For 18 crystals that contain oxygen, the table gives the mean nearest-neighbour distance and birefringence as calculated with r2SCAN+D3(BJ)-ATM in the unnamed code.

| crystal | structure | mean nearest-neighbour distance (Å) | birefringence, extraordinary less ordinary index |
|---|---|---|---|
| Sr2NbInO6 | Fm-3m | 2.17 | 0.0000 |
| Al2O3 | R-3c | 1.85 | −0.0089 |
| TiO2 | Fd-3m | 1.81 | 0.0000 |
| ThO2 | fluorite | 2.42 | 0.0000 |
| BaO2 | I4/mmm | 1.88 | 0.0747 |
| Sr2TiO4 | I4/mmm | 2.10 | −0.0520 |
| SrO | rock salt | 2.57 | 0.0000 |
| BaTiO3 | R3m | 2.06 | −0.0984 |
| ZrHfO4 | I-4m2 | 2.06 | −0.0281 |
| TiSiO4 | I-4m2 | 1.79 | 0.0681 |
| NaNbO3 | R3m | 2.01 | −0.0888 |
| TiGeO4 | I-4m2 | 1.89 | 0.0222 |
| SrTiO3 | I4/mcm | 2.09 | 0.0027 |
| YAl3O6 | R3 | 1.90 | −0.0398 |
| Ba2HfTiO6 | Fm-3m | 2.17 | 0.0000 |
| Ba2TaAlO6 | Fm-3m | 2.14 | 0.0000 |
| Sr2LaNbO6 | Fm-3m | 2.22 | 0.0000 |
| Sr2ZrTiO6 | I4/m | 2.10 | 0.0150 |

No consistent trend links the mean nearest-neighbour distance to the birefringence among the crystals listed. BaTiO3 and SrTiO3 have nearly the same mean nearest-neighbour distance (2.06 Å and 2.09 Å), but their birefringence differs clearly (-0.0984 against 0.0027).